# Calculated volume per atom and density for crystals that contain tungsten

For 9 crystals that contain tungsten, the volume per atom and density given below were calculated with PET-MAD-S 1.6 using UPET. The mean atomic mass was obtained from the chemical formula rather than from the calculations.

\begin{tabular}{lrrrr}
\hline
crystal & structure & mean atomic mass (u) & volume per atom (Å³) & density (g/cm³) \\
\hline
W4Mo & C2/m & 166.3 & 15.89 & 17.374 \\
TiAl6W & C2/m & 49.2 & 15.14 & 5.396 \\
ReWMo2O12 & Imm2 & 47.1 & 13.87 & 5.643 \\
NbW2Mo & Cmm2 & 139.1 & 16.39 & 14.097 \\
W3PN2 & R32 & 101.8 & 11.95 & 14.136 \\
TiW3 & P2/m & 149.8 & 15.97 & 15.578 \\
Ti3VWSi3 & P6\_322 & 57.8 & 14.68 & 6.543 \\
TiW2MoGe8 & Pm & 91.0 & 15.82 & 9.558 \\
Ta2NbWSe8 & P2/m & 105.9 & 22.15 & 7.938 \\
\hline
\end{tabular}

Of all entries, W4Mo has the highest density (17.374 g/cm³) and TiAl6W has the lowest (5.396 g/cm³). The mean atomic mass and the density tend to rise together: a higher mean atomic mass usually means a higher density. TiAl6W and ReWMo2O12 go against this tendency: TiAl6W has the higher mean atomic mass (49.2 u against 47.1 u), yet its density, 5.396 g/cm³, is lower than that of ReWMo2O12, 5.643 g/cm³. The heavier atoms of TiAl6W do not make it denser than ReWMo2O12, because they are spread over more space. Its volume per atom, 15.14 Å³, exceeds the 13.87 Å³ of ReWMo2O12, and density is mass divided by volume per atom.